We used FLEUR with LDA to calculate the densities of states near the Fermi level of 9 crystals of two elements. The table shows the values. Structural relaxation had been done with PBEsol before these calculations. The mean atomic mass follows directly from the formula and was not calculated.

| crystal | structure | DOS within 0.2 eV of the Fermi level (states/eV per atom) | mean atomic mass (u) |
|---|---|---|---|
| CdAu | CsCl type | 0.2 | 154.7 |
| PtTe2 | CdI2 type | 0.4 | 150.1 |
| WMo | P4/nmm | 0.5 | 139.9 |
| TiAg | P4/nmm | 0.6 | 77.9 |
| YPt | Pnma | 0.6 | 142.0 |
| WAs | wurtzite | 1.0 | 129.4 |
| ZrZn2 | cubic Laves | 1.2 | 74.0 |
| YCo5 | P6/mmm | 1.8 | 63.9 |
| V3Au | Pm-3n | 1.8 | 87.4 |

There is a tendency for the density of states near the Fermi level to decrease as the mean atomic mass increases. The tendency does not hold for WAs and TiAg. Although the mean atomic mass of WAs is higher (129.4 u against 77.9 u), its density of states near the Fermi level is higher (1.0 states/eV per atom against 0.6 states/eV per atom).